## Transverse speed of sound, mean nearest-neighbour distance and shear modulus of selected crystals of space group P-3m1 that contain platinum

For 10 crystals of space group P-3m1 that contain platinum we give the transverse speed of sound, mean nearest-neighbour distance and shear modulus. All values were computed with MACE-MPA-0 using MACE.

| crystal | transverse speed of sound (km/s) | mean nearest-neighbour distance (Å) | shear modulus (GPa) |
|---|---|---|---|
| PtSn3Te8 | 1.0 | 2.86 | 8 |
| PdPtTe2 | 1.3 | 2.83 | 18 |
| CrPtSb2 | 1.9 | 2.77 | 34 |
| Pt3SnTe8 | 1.7 | 2.75 | 25 |
| TiAl3Pt2 | 2.0 | 2.68 | 37 |
| PtRu5 | 3.7 | 2.67 | 185 |
| NiCu3Pt2 | 2.3 | 2.60 | 70 |
| Cu5Pt | 2.3 | 2.57 | 58 |
| Fe3Co2Pt | 2.5 | 2.49 | 65 |
| Au2PtSnO4 | 1.2 | 2.11 | 16 |

- Where the shear modulus is higher, the transverse speed of sound is mostly higher too.
- NiCu3Pt2 and Fe3Co2Pt go against this: NiCu3Pt2 has the higher shear modulus (70 GPa against 65 GPa), yet its transverse speed of sound is lower (2.3 km/s against 2.5 km/s).
- Of all the entries, PtRu5 has the highest shear modulus, at 185 GPa. The lowest is that of PtSn3Te8, at 8 GPa.
- For the 3 crystals that contain tin, the mean shear modulus is 16 GPa. The remaining crystals give 67 GPa.